# Exercise: longitudinal speed of sound, Debye temperature and bulk modulus for crystals that contain titanium

We look at 9 crystals that contain titanium. The table gives their longitudinal speed of sound, Debye temperature and bulk modulus. The values were calculated in the unnamed plane-wave code with PBE.

| crystal | structure | longitudinal speed of sound (km/s) | elastic Debye temperature (K) | bulk modulus (GPa) |
|---|---|---|---|---|
| TiAlCo2 | P4/mmm | 6.8 | 539.1 | 173 |
| BaSr2Ti3O9 | P-3m1 | 7.6 | 638.1 | 168 |
| ZrTiPb2O6 | P4/mmm | 5.9 | 450.3 | 164 |
| TiTaN2 | R-3m | 7.0 | 601.8 | 297 |
| TiCo2Hg | Heusler | 4.6 | 294.0 | 171 |
| BaSrHfTiO6 | Pmmm | 6.6 | 530.8 | 161 |
| TiMnCo2 | Heusler | 6.2 | 473.7 | 172 |
| TiN | rock salt | 9.9 | 921.9 | 278 |
| MgTiGeSnO6 | R3 | 6.0 | 483.0 | 101 |

TiN has the highest longitudinal speed of sound in the table, 9.9 km/s. The lowest longitudinal speed of sound belongs to TiCo2Hg, with 4.6 km/s. Crystals with a higher Debye temperature mostly have a higher longitudinal speed of sound as well. Compare MgTiGeSnO6 and TiMnCo2. The Debye temperature is higher for MgTiGeSnO6, 483.0 K against 473.7 K. Still, the longitudinal speed of sound of MgTiGeSnO6 is lower, 6.0 km/s against 6.2 km/s. The mean longitudinal speed of sound is 5.9 km/s for the 3 crystals that contain cobalt. For the others it is 7.2 km/s.

The calculations say nothing about whether each crystal can actually be made. Some of them exist only on paper.